**Elemental crystals compared by Drude plasma energy, density of states near the Fermi level and Fermi velocity**

For 12 elemental crystals, the Drude plasma energy, density of states near the Fermi level and Fermi velocity were calculated in VASP 6.6.1 at the PBEsol level and are listed below.

```
crystal  structure  Drude plasma energy (eV)  DOS within 0.2 eV of the Fermi level (states/eV per atom)  mean Fermi velocity (×10⁵ m/s)
Ti             bcc                     6.190                                                        2.2                            3.12
Zr             bcc                     6.637                                                        1.7                            4.21
In            Cmce                     5.049                                                        0.2                            7.47
Li            R-3m                     6.519                                                        0.5                            7.68
Os             hcp                     8.559                                                        0.6                            7.96
Na             fcc                     6.110                                                        0.5                           10.68
Na             bcc                     6.090                                                        0.5                           10.74
Cu             fcc                     9.106                                                        0.3                           10.99
Ag            Cmcm                     9.078                                                        0.2                           13.04
Ag            R-3m                     8.981                                                        0.3                           13.18
Al        I4_1/amd                    12.502                                                        0.5                           13.80
Ag             fcc                     9.208                                                        0.3                           14.21
```

Drude plasma energy ranges from 5.049 eV for In up to 12.502 eV for Al. Crystals with a higher Fermi velocity mostly have a higher Drude plasma energy as well, though not in every case. One exception: Na (bcc) has the higher Fermi velocity (10.74 ×10⁵ m/s against 4.21 ×10⁵ m/s for Zr), yet its Drude plasma energy (6.090 eV) is lower than that of Zr (6.637 eV).